The table below lists minimum direct gap and lattice parameter c for 9 crystals of space group R-3c that contain oxygen, calculated with r2SCAN in GPAW 26.7.0. The mean atomic mass requires no calculation of the kind described here. It is fixed by the formula.

| crystal | mean atomic mass (u) | minimum direct gap (eV) | c (Å) |
|---|---|---|---|
| MgCO3 | 16.9 | 6.350 | 14.960 |
| CaCO3 | 20.0 | 5.865 | 16.984 |
| YAlO3 | 32.8 | 5.697 | 12.653 |
| MgSiO3 | 20.1 | 4.733 | 14.619 |
| LiTaO3 | 47.2 | 3.835 | 13.668 |
| ZnSiO3 | 28.3 | 3.494 | 14.661 |
| MgGeO3 | 29.0 | 3.246 | 14.371 |
| ZnGeO3 | 37.2 | 1.934 | 14.379 |
| LiBiO3 | 52.8 | 1.240 | 14.189 |

The data indicate that a lower mean atomic mass is usually found alongside a larger lattice parameter c. Against the tendency, LiBiO3 shows a larger lattice parameter c than YAlO3 (14.189 Å against 12.653 Å) together with a higher mean atomic mass (52.8 u against 32.8 u). The lattice parameter c ranges from 12.653 Å for YAlO3 to 16.984 Å for CaCO3. Along MgCO3 14.960 Å, MgSiO3 14.619 Å, MgGeO3 14.371 Å, where a single element moves down its group, the lattice parameter c decreases from each member to the next.